### Effective hole mass, maximum zone-centre phonon frequency without LO shift and elastic constant C11 for a set of crystals of space group P3m1

Consider 10 crystals of space group P3m1. For each of them, effective hole mass, maximum zone-centre phonon frequency without LO shift and elastic constant C11 were calculated with PBE, using VASP 6.6.1, and the results are collected in the table.

| crystal | hole mass (mₑ) | max. phonon at Γ, no LO shift (cm⁻¹) | C11 (GPa) |
|---|---|---|---|
| GdLuO3 | 0.899 | 496.85 | 240 |
| Zn2Be2SeS3 | 0.412 | 589.77 | 123 |
| ZnCd2HgS4 | 0.263 | 306.80 | 78 |
| ZnCdHgS3 | 0.197 | 305.94 | 84 |
| ScGaN2 | 2.529 | 601.45 | 243 |
| SiSnP2 | 0.409 | 502.21 | 99 |
| CaBe2CS | 0.500 | 839.72 | 192 |
| ScAlIn2N4 | 0.417 | 719.44 | 221 |
| MgCdTe2 | 0.299 | 236.06 | 53 |
| YAl2InN4 | 0.665 | 779.49 | 222 |

Elastic constant C11 and effective hole mass tend to move together here, a higher elastic constant C11 mostly coming with a larger effective hole mass. Against the tendency, ZnCdHgS3 combines a higher elastic constant C11 than MgCdTe2 (84 GPa against 53 GPa) with an effective hole mass that is smaller (0.197 mₑ against 0.299 mₑ). Reading down the column, ScGaN2 has the highest elastic constant C11, 243 GPa, and MgCdTe2 the lowest, 53 GPa.